**Ionisation energy, surface energy, band gap and electron affinity of films with (100) faces from calculation**

For 10 films with (100) faces, the ionisation energy, surface energy, band gap and electron affinity listed here were calculated with PBEsol, using Quantum ESPRESSO.

| crystal | crystal structure | film | ionisation energy (eV) | surface energy (J/m²) | band gap (eV) | electron affinity (eV) |
|---|---|---|---|---|---|---|
| Ga3As2P(100) | Pmn2_1 | 5.9 Å | 5.140 | 0.78 | 0.211 | 4.929 |
| Al5As4P(100) | I-4m2 | 6.0 Å | 5.394 | 0.90 | 0.213 | 5.182 |
| Cd3Hg2Se5(100) | I-4m2 | 8.7 Å | 5.509 | 0.27 | 0.921 | 4.588 |
| RbAuO2(100) | Cmcm | 11.8 Å | 3.713 | 0.20 | 0.951 | 2.762 |
| NaSbO3(100) | Pnma | 5.5 Å | 6.034 | 1.01 | 1.257 | 4.777 |
| TiSiO4(100) | Pmn2_1 | 7.0 Å | 5.906 | 1.88 | 1.580 | 4.325 |
| SnSiO4(100) | P-42_1m | 6.7 Å | 7.709 | 1.06 | 1.929 | 5.780 |
| ZrTiO4(100) | I-4m2 | 9.7 Å | 6.426 | 0.80 | 2.398 | 4.028 |
| MgSiO3(100) | C2/m | 6.2 Å | 7.755 | 0.22 | 4.912 | 2.843 |
| CsHF2(100) | I4/mcm | 12.2 Å | 7.569 | 0.17 | 6.394 | 1.175 |

In general, a higher ionisation energy goes together with a larger band gap, though not in every case. One exception is Al5As4P(100): its ionisation energy is higher than that of RbAuO2(100) (5.394 eV against 3.713 eV), yet its band gap, 0.213 eV, is smaller than that of RbAuO2(100), 0.951 eV. Similar in ionisation energy (7.709 eV and 7.755 eV), the crystals SnSiO4(100) and MgSiO3(100) nonetheless differ markedly in band gap, at 1.929 eV and 4.912 eV.